Calculated basal-plane Drude plasma energy, mean nearest-neighbour distance and product of resistivity and mean free path for crystals of space group I4_1/amd

The table below gives the basal-plane Drude plasma energy, mean nearest-neighbour distance and product of resistivity and mean free path for 7 crystals of space group I4_1/amd. All numbers come from PBEsol calculations run in VASP 6.6.1.

| crystal | basal-plane Drude plasma energy (eV) | mean nearest-neighbour distance (Å) | resistivity × mean free path (×10⁻¹⁶ Ω m²) |
|---|---|---|---|
| TiAg | 3.8 | 2.85 | 11.5 |
| LaGe2 | 4.1 | 2.76 | 17.0 |
| Al | 12.1 | 2.71 | 4.8 |
| FePt | 5.1 | 2.65 | 9.0 |
| LaSi2 | 5.3 | 2.60 | 12.2 |
| FeNi | 5.8 | 2.48 | 7.2 |
| FeCo | 6.0 | 2.44 | 6.6 |

The table spans values of the product of resistivity and mean free path from 4.8 ×10⁻¹⁶ Ω m² to 17.0 ×10⁻¹⁶ Ω m². The top value is found for LaGe2. The bottom value is found for Al. When the product of resistivity and mean free path is larger, the basal-plane Drude plasma energy is usually lower. The trend does not hold for LaGe2 and TiAg. LaGe2 has a product of resistivity and mean free path of 17.0 ×10⁻¹⁶ Ω m², while TiAg has 11.5 ×10⁻¹⁶ Ω m². However, LaGe2 has a basal-plane Drude plasma energy of 4.1 eV, which is higher than the 3.8 eV of TiAg.